Calculated values of Debye temperatures are reported here for 8 crystals of space group Cc. They were obtained with UPET 0.3.1 at the PET-OMAD-S level. The mean atomic mass is fixed by the chemical formula and is therefore not a result of the calculations. These results do not establish that every crystal considered can be produced, and a number of them remain purely hypothetical.

```
crystal,mean atomic mass (u),elastic Debye temperature (K)
ZnWSe4,94.18,174
In2S3,65.16,193
Ga2TeSeS,75.62,217
GaCuTeSe,84.96,236
Zn4Te3S,84.55,239
Ga2S3,47.13,311
Al2S3,30.03,400
SiGeSnN4,39.35,530
```

On the whole, the Debye temperature tends to be lower where the mean atomic mass is higher. A comparison of GaCuTeSe and In2S3 runs against this tendency. GaCuTeSe has the higher mean atomic mass of the two (84.96 u against 65.16 u), while its Debye temperature (236 K) is higher than that of In2S3 (193 K). The mean Debye temperature is 209 K for the 3 crystals that contain selenium and 335 K for those that do not.